For this table we took 13 aluminium-doped crystals and ran PBEsol calculations in VASP to get their substitution energy, change in volume per atom and distance to the site's neighbours.

```
crystal    crystal structure                      defect  substitution energy (eV)  change in volume (%)  mean distance to neighbours (Å)
Au2Pb            cubic Laves  Al-doped, cell of 24 atoms                      0.63                 −1.51                             3.28
CaHg               CsCl type  Al-doped, cell of 32 atoms                      0.90                 −0.11                             3.23
Ti3Ga               P6_3/mmc  Al-doped, cell of 24 atoms                      0.30                  0.45                             2.81
SrMg2Sb2               P-3m1  Al-doped, cell of 30 atoms                      1.41                 −0.57                             2.78
Pd                       fcc  Al-doped, cell of 27 atoms                     −2.96                 −0.31                             2.71
Mg3Ni3As4              P-43m  Al-doped, cell of 30 atoms                      0.66                 −0.56                             2.69
Pt2Si                 I4/mmm  Al-doped, cell of 24 atoms                     −0.29                  0.27                             2.50
Si13Ge3                   Cm  Al-doped, cell of 32 atoms                      0.78                  0.71                             2.43
Si7Ge                    R3m  Al-doped, cell of 32 atoms                      0.91                  0.49                             2.42
Si3GeC2                   Cm  Al-doped, cell of 24 atoms                     −0.21                  0.57                             1.99
TaSi5C6                 P3m1  Al-doped, cell of 48 atoms                      0.90                  0.67                             1.98
Zn4GeSnO8              F-43m  Al-doped, cell of 28 atoms                     −3.11                 −0.21                             1.95
KNiF3       cubic perovskite  Al-doped, cell of 30 atoms                     −5.33                  0.99                             1.83
```

On the whole, distance to the site's neighbours and change in volume per atom pulled in opposite directions here. Where the distance to the site's neighbours was larger, the change in volume per atom was mostly smaller. Al-doped Si13Ge3 and Al-doped Zn4GeSnO8 were among the cases that broke the trend. With 2.43 Å, Al-doped Si13Ge3 had a distance to the site's neighbours that was larger than the 1.95 Å of Al-doped Zn4GeSnO8, and still its change in volume per atom of 0.71 % was larger than the −0.21 % of Al-doped Zn4GeSnO8. When we split the table, the 5 crystals that contain silicon averaged a change in volume per atom of 0.54 % and the rest one of −0.23 %.

All defects were taken as neutral, with energies referred to atoms exchanged with the pure elements.